The elastic constant C12 and linear thermal expansion coefficient at 300 K of crystals of the Cu3Au type that contain rhodium

For 8 crystals of the Cu3Au type that contain rhodium, the elastic constant C12 and linear thermal expansion coefficient at 300 K were calculated with PET-OMAD-S, using UPET, and are collected in the table below.

```
crystal  C12 (GPa)  linear thermal expansion at 300 K (×10⁻⁶/K)
TaRh3        193.8                                          7.2
TiRh3        175.6                                          8.5
HfRh3        175.6                                          8.6
NbRh3        178.4                                          8.6
VRh3         189.5                                          8.7
ScRh3        157.8                                          9.8
ZrRh3        165.6                                         10.1
Al3Rh        105.7                                         14.4
```

The highest elastic constant C12 belongs to TaRh3, at 193.8 GPa. The lowest elastic constant C12 belongs to Al3Rh, at 105.7 GPa. The linear thermal expansion coefficient at 300 K mostly runs against the elastic constant C12: crystals with a higher elastic constant C12 generally show a smaller linear thermal expansion coefficient at 300 K. Compare VRh3 with TiRh3: the elastic constant C12 is higher for VRh3 (189.5 GPa) than for TiRh3 (175.6 GPa), while the linear thermal expansion coefficient at 300 K of VRh3 (8.7 ×10⁻⁶/K) is larger than that of TiRh3 (8.5 ×10⁻⁶/K). This is an exception to the tendency.